A comparison of ionisation energy and band gap among films that contain oxygen

For each of 9 films that contain oxygen, we calculated the ionisation energy and band gap with BLYP, using SIESTA. The crystal structures used here had been relaxed beforehand with r2SCAN.

| crystal | crystal structure | film | ionisation energy (eV) | band gap (eV) |
|---|---|---|---|---|
| LuVO4(110) | I4_1/amd | 10.0 Å | 7.24 | 2.71 |
| NaNO2(010) | Imm2 | 13.5 Å | 5.90 | 1.92 |
| In2O3(010) | Pbcn | 11.0 Å | 6.05 | 0.33 |
| TiO2(010) | Pbca | 13.8 Å | 7.45 | 2.30 |
| LaClO(101) | P4/nmm | 14.2 Å | 5.89 | 3.99 |
| TaInO4(010) | P2/c | 11.6 Å | 6.70 | 3.13 |
| NaNbO3(11-20) | R3c | 5.5 Å | 5.40 | 3.30 |
| Au2O3(010) | Fdd2 | 6.4 Å | 6.34 | 0.19 |
| Ta2O5(010) | Cmmm | 13.0 Å | 5.13 | 0.90 |

Set against the ionisation energy, the band gap of these crystals shows no evident trend. NaNO2(010) and LaClO(101) have nearly the same ionisation energy (5.90 eV and 5.89 eV), but their band gap differs clearly: 1.92 eV against 3.99 eV.